# Crystals that contain scandium and their density, elastic constant C44 and elastic constant C13

Here we look at 16 crystals that contain scandium. For each one, PET-OMat-S+D3(BJ) calculations in UPET 0.3.1 gave the density, elastic constant C44 and elastic constant C13 shown in the table.

```json
[
  {"crystal": "Sc2SeS2", "structure": "P-3m1", "density (g/cm³)": 2.9, "C44 (GPa)": 1.80, "C13 (GPa)": 12.17},
  {"crystal": "ScInCu2O4", "structure": "R-3m", "density (g/cm³)": 5.5, "C44 (GPa)": 16.40, "C13 (GPa)": 101.29},
  {"crystal": "LaScO3", "structure": "P-6m2", "density (g/cm³)": 4.1, "C44 (GPa)": 22.32, "C13 (GPa)": 47.39},
  {"crystal": "ScSbTe2S", "structure": "R3m", "density (g/cm³)": 5.5, "C44 (GPa)": 26.82, "C13 (GPa)": 21.36},
  {"crystal": "ScIn5N6", "structure": "P31m", "density (g/cm³)": 6.3, "C44 (GPa)": 51.81, "C13 (GPa)": 86.17},
  {"crystal": "Sc2GaIn2N5", "structure": "R3m", "density (g/cm³)": 6.6, "C44 (GPa)": 88.10, "C13 (GPa)": 96.91},
  {"crystal": "YScIn2N4", "structure": "R3m", "density (g/cm³)": 6.8, "C44 (GPa)": 90.81, "C13 (GPa)": 90.71},
  {"crystal": "Y2Sc3In2N7", "structure": "R3m", "density (g/cm³)": 6.1, "C44 (GPa)": 95.39, "C13 (GPa)": 93.20},
  {"crystal": "Sc2Ga3InN6", "structure": "P3m1", "density (g/cm³)": 6.5, "C44 (GPa)": 102.93, "C13 (GPa)": 91.83},
  {"crystal": "Sc4Al2GaN7", "structure": "R3m", "density (g/cm³)": 4.7, "C44 (GPa)": 117.19, "C13 (GPa)": 100.33},
  {"crystal": "Y2ScAlN4", "structure": "R3m", "density (g/cm³)": 5.3, "C44 (GPa)": 122.20, "C13 (GPa)": 87.16},
  {"crystal": "YSc3InN5", "structure": "I4mm", "density (g/cm³)": 5.6, "C44 (GPa)": 127.26, "C13 (GPa)": 106.00},
  {"crystal": "Sc2AlN3", "structure": "R3", "density (g/cm³)": 3.6, "C44 (GPa)": 127.27, "C13 (GPa)": 121.10},
  {"crystal": "Sc4InN5", "structure": "I4/mmm", "density (g/cm³)": 5.2, "C44 (GPa)": 137.19, "C13 (GPa)": 109.99},
  {"crystal": "Sc2AlInN4", "structure": "P4/mmm", "density (g/cm³)": 5.4, "C44 (GPa)": 137.34, "C13 (GPa)": 106.90},
  {"crystal": "Y2Sc3N5", "structure": "I4/mmm", "density (g/cm³)": 5.1, "C44 (GPa)": 139.23, "C13 (GPa)": 84.78}
]
```

Knowing the density of a crystal here tells you little about its elastic constant C44. Averaged over the 9 crystals that contain indium, the density is 6.0 g/cm³. The remaining crystals average 4.5 g/cm³. YScIn2N4 has the highest density, 6.8 g/cm³, and Sc2SeS2 the lowest, 2.9 g/cm³. A similar density does not mean a similar elastic constant C44. ScInCu2O4 and YSc3InN5 have a density of 5.5 g/cm³ and 5.6 g/cm³, but an elastic constant C44 of 16.40 GPa and 127.26 GPa.